Notes on films that contain gallium: ionisation energy and minimum direct gap

We look at 10 films that contain gallium in this table. The ionisation energy and minimum direct gap were calculated with MS2, using GPAW 26.7.0. Before these calculations, the structures had been relaxed with PBEsol.

| crystal | crystal structure | film | ionisation energy (eV) | minimum direct gap (eV) |
|---|---|---|---|---|
| Al2Ga2GeO8(001) | C2/m | 7.6 Å | 6.912 | 1.654 |
| GaAlP2(11-20) | R3m | 11.6 Å | 5.829 | 1.917 |
| GaAlAs2(11-20) | R3m | 4.0 Å | 5.641 | 2.164 |
| GaP(110) | zinc blende | 11.5 Å | 5.584 | 2.039 |
| AlGaAsP(010) | Pmc2_1 | 6.8 Å | 5.413 | 1.654 |
| Ga3AsP2(100) | I-4m2 | 7.8 Å | 5.386 | 1.865 |
| Ga2PN(11-20) | R3m | 5.3 Å | 5.376 | 0.946 |
| GaIn3As2P2(010) | Cm | 10.4 Å | 5.223 | 1.326 |
| GaAs(110) | zinc blende | 10.0 Å | 5.113 | 1.373 |
| Ga3SbAsP(11-20) | P3m1 | 8.1 Å | 5.051 | 1.385 |

The ionisation energy spans a range from 5.051 eV for Ga3SbAsP(11-20) to 6.912 eV for Al2Ga2GeO8(001). Crystals with a higher ionisation energy tend to have a larger minimum direct gap as well. Al2Ga2GeO8(001) and GaP(110) break the pattern. Al2Ga2GeO8(001) has the higher ionisation energy, at 6.912 eV against 5.584 eV. Its minimum direct gap, 1.654 eV, is smaller than the 2.039 eV of GaP(110). Here is a pair with almost the same ionisation energy: AlGaAsP(010) at 5.413 eV, Ga2PN(11-20) at 5.376 eV. The minimum direct gap tells them apart. It is 1.654 eV for AlGaAsP(010) and 0.946 eV for Ga2PN(11-20).